### Computed band gaps of crystals that contain oxygen

The following table covers 9 crystals that contain oxygen. It shows their calculated band gaps, obtained with WC in GPAW. A different method, PBE, was used to relax the structures first. Unlike the other columns, the mean atomic mass was not computed. It is simply read off from the formula.

```
crystal      structure  mean atomic mass (u)  band gap (eV)
NbSeO             Cmmm                    63            0.0
MgHg5O6             Cm                    94            0.0
NaNbO3          P4/mbm                    33            1.6
CeZr3O8          Pm-3m                    45            2.0
Ca4BiPO           I4mm                    59            1.1
Ba4Ti5PbO15     P4/mmm                    49            1.7
WTeO6           P4/mmm                    51            0.0
CuBiTeO         P4/nmm                   104            0.0
HfSiO4        I4_1/amd                    45            5.0
```

The mean atomic mass and the band gap tend to move in opposite directions. A crystal with a higher mean atomic mass usually has a smaller band gap. The tendency does not hold everywhere. Take CeZr3O8 and NaNbO3. The mean atomic mass of CeZr3O8 is 45 u and that of NaNbO3 is 33 u, so CeZr3O8 has the higher mean atomic mass. Even so, the band gap of CeZr3O8 is larger than that of NaNbO3, 2.0 eV compared with 1.6 eV.

We should expect the band gaps from WC to be somewhat small. They are usually below the measured ones.